**Sheets that contain tungsten and their calculated energy above the bulk, mean nearest-neighbour distance, layer spacing and electron affinity**

Collected here are the energy above the bulk, mean nearest-neighbour distance, layer spacing and electron affinity of 7 sheets that contain tungsten. None of the values is taken from experiment, since each was obtained in a PBE+D3(BJ) calculation with VASP.

```
crystal,form,energy above the bulk (J/m²),mean nearest-neighbour distance (Å),layer spacing (Å),electron affinity (eV)
WO2,2 layers,0.50,2.0524,5.0520,4.99
WS3,2 layers,0.43,2.2041,5.6300,4.74
Au2WS4,2 layers,0.38,2.3269,5.1711,4.17
WMoS4,2 layers,0.56,2.4032,6.0749,4.09
WS2,5 layers,0.59,2.4080,6.0546,4.04
WMoSe4,2 layers,0.58,2.5325,6.3829,3.84
WSe2,3 layers,0.60,2.5373,6.4039,3.75
```

At the upper end of the electron affinity values stands WO2 with 4.99 eV, and at the lower end stands WSe2 with 3.75 eV. The ranking by electron affinity is the precise reverse of the ranking by mean nearest-neighbour distance for every crystal in the table.